The density and volume per atom shown here for 18 crystals that contain nitrogen come from PBE+D4 calculations run in VASP. The mean atomic mass is taken from the formula rather than from the calculations.

| crystal | mean atomic mass (u) | density (g/cm³) | volume per atom (Å³) |
|---|---|---|---|
| BN (zinc blende) | 12 | 3.52 | 5.86 |
| BN (P6_3/mmc) | 12 | 2.33 | 8.84 |
| BN (wurtzite) | 12 | 3.50 | 5.88 |
| BN (Fmm2) | 12 | 2.31 | 8.92 |
| NaCN (Imm2) | 16 | 1.69 | 16.07 |
| AlN (rock salt) | 20 | 4.15 | 8.20 |
| AlN (wurtzite) | 20 | 3.28 | 10.38 |
| GaN (rock salt) | 42 | 7.37 | 9.43 |
| GaN (wurtzite) | 42 | 6.10 | 11.39 |
| GaN (zinc blende) | 42 | 6.10 | 11.40 |
| ZrN (rock salt) | 53 | 7.32 | 11.93 |
| CaIrN2 (R-3m) | 65 | 9.40 | 11.49 |
| HfN (rock salt) | 96 | 13.95 | 11.46 |
| TaN (NiAs type) | 97 | 15.04 | 10.76 |
| TaN (P6/mmm) | 97 | 14.05 | 11.52 |
| Ba4Sb2N (I4/mmm) | 115 | 5.25 | 36.45 |
| Lu2BiN2 (I4/mmm) | 117 | 10.46 | 18.64 |
| Ta2N (CdI2 type) | 125 | 15.53 | 13.40 |

The largest volume per atom in the table belongs to Ba4Sb2N, at 36.45 Å³, and the smallest volume per atom belongs to BN (zinc blende), at 5.86 Å³. In most cases, the crystals with a higher mean atomic mass also show a larger volume per atom. Not every pair fits. The mean atomic mass of TaN (NiAs type) is higher than that of NaCN (97 u against 16 u), and still the volume per atom of TaN (NiAs type) is smaller (10.76 Å³ against 16.07 Å³). The mean atomic mass hardly tells Ba4Sb2N and Lu2BiN2 apart (115 u against 117 u). The volume per atom does, with 36.45 Å³ against 18.64 Å³.